Calculated values of the density of states near the Fermi level and work function are reported for 13 films with (110) faces. All calculations were performed with VASP at the r2SCAN level. Prior to these calculations, all structures were relaxed with PBEsol.

\begin{tabular}{lrrrr}
\hline
crystal & crystal structure & film & DOS within 0.2 eV of the Fermi level (states/eV per atom) & work function (eV) \\
\hline
Lu2ScAg3(110) & – & 7 Å, Lu at the surface & 0.83 & 3.67 \\
CoNiSi4(110) & I4\_1/amd & 7.5 Å & 0.38 & 5.10 \\
TiAlNiRu(110) & P4mm & 10.7 Å & 0.41 & 4.56 \\
AgAu2Sn3(110) & – & 15 Å, Ag at the surface & 0.43 & 4.15 \\
Al4CoRh2Ru(110) & P4mm & 4.2 Å & 0.80 & 4.76 \\
Ti4Co5Si6(110) & – & 9 Å, Ti at the surface & 0.43 & 4.63 \\
ZrSi(110) & – & 10 Å, Si at the surface & 0.32 & 4.40 \\
LiMgSb(110) & half-Heusler & 20.1 Å & 0.11 & 2.69 \\
AlNi2Cu(110) & Pmm2 & 8.3 Å & 0.60 & 4.83 \\
W(110) & bcc & 11.2 Å & 0.61 & 4.86 \\
TiCuRu2(110) & P4/mmm & 4.3 Å & 0.91 & 4.13 \\
Al2RhRu(110) & P4/mmm & 8.4 Å & 0.54 & 4.72 \\
TaReTe2S2(110) & Imm2 & 10.2 Å & 0.42 & 4.72 \\
\hline
\end{tabular}

Among the crystals listed, TiCuRu2(110) exhibits the highest density of states near the Fermi level, at 0.91 states/eV per atom, while LiMgSb(110) exhibits the lowest, at 0.11 states/eV per atom. For the crystals considered here, density of states near the Fermi level and work function vary largely independently of each other. A mean density of states near the Fermi level of 0.67 states/eV per atom is found for the 4 crystals that contain ruthenium, and of 0.46 states/eV per atom for the others.